# Calculated bulk modulus and density for crystals that contain copper

PBEsol calculations in VASP 6.6.1 supply the bulk modulus and density for the 12 crystals that contain copper of this table.

\begin{tabular}{lrr}
\hline
crystal & bulk modulus (GPa) & density (g/cm³) \\
\hline
CuIr (CsCl type) & 269.71 & 16.70 \\
AlCuRu2 (Pmm2) & 228.25 & 9.26 \\
Cu3Ru (Cu3Au type) & 200.77 & 10.08 \\
CoCu (Pmmn) & 193.02 & 9.38 \\
CoCu (P4/nmm) & 190.45 & 9.37 \\
Al3Cu2Ir (Cmmm) & 167.95 & 8.48 \\
Al5CuWMo (P4/mmm) & 159.66 & 6.89 \\
CuH (rock salt) & 154.21 & 7.64 \\
ScInCu2O4 (P-3m1) & 141.22 & 5.55 \\
NiCuSn (I4/mmm) & 138.97 & 9.25 \\
ZnCuAs (half-Heusler) & 91.29 & 6.89 \\
TlCuSe2 (I-42d) & 56.36 & 7.02 \\
\hline
\end{tabular}

At 16.70 g/cm³, the density of CuIr is the highest in the table. That of ScInCu2O4, at 5.55 g/cm³, is the lowest. Crystals with a higher density tend to have a higher bulk modulus, though not in every case. NiCuSn has a higher density than Al5CuWMo (9.25 g/cm³ against 6.89 g/cm³). Its bulk modulus, at 138.97 GPa, is nevertheless lower than the 159.66 GPa of Al5CuWMo. A near match in density (6.89 g/cm³ for Al5CuWMo, 7.02 g/cm³ for TlCuSe2) comes with a clear gap in bulk modulus (159.66 GPa against 56.36 GPa).